Crystals of space group P-3m1 and their minimum optical phonon frequency, effective electron mass and minimum direct gap

For 8 crystals of space group P-3m1 we calculated the minimum optical phonon frequency, effective electron mass and minimum direct gap with r2SCAN+D3(BJ) in the unnamed code, and the table collects those values.

```
crystal    min. optical phonon at Γ (cm⁻¹)  electron mass (mₑ)  minimum direct gap (eV)
Zn2Al2Se5                           -61.59                0.30                    1.010
ZrPt3S8                            -108.98                0.62                    1.093
LuInCu2O4                            31.06                0.51                    1.385
Al2Cd2Se5                            34.83                0.16                    1.081
ScInCu2O4                            44.24                0.52                    1.611
GaInCu2O4                            43.08                0.49                    1.544
AlInCu2O4                            50.97                0.56                    1.859
ScGaAu2S4                            20.43                0.37                    1.278
```

If you sort by minimum optical phonon frequency, you'll see that the minimum direct gap mostly goes up along with it, so a higher minimum optical phonon frequency tends to come with a larger minimum direct gap. If you compare Al2Cd2Se5 with ScGaAu2S4, it goes against the trend. Al2Cd2Se5 has the higher minimum optical phonon frequency (34.83 cm⁻¹ against 20.43 cm⁻¹), and still its minimum direct gap (1.081 eV) is smaller than that of ScGaAu2S4 (1.278 eV). Among these crystals, AlInCu2O4 has the highest minimum optical phonon frequency, 50.97 cm⁻¹, while ZrPt3S8 has the lowest, -108.98 cm⁻¹. For the minimum optical phonon frequency, the 4 crystals that contain indium give a mean of 42.34 cm⁻¹, and all the others a mean of -28.83 cm⁻¹.

One thing to keep in mind when reading the table: the negative phonon frequencies are really imaginary frequencies, and they mean the structure is not stable as it stands. These calculations do not settle whether the crystals can be made. Some of them have only ever existed on paper.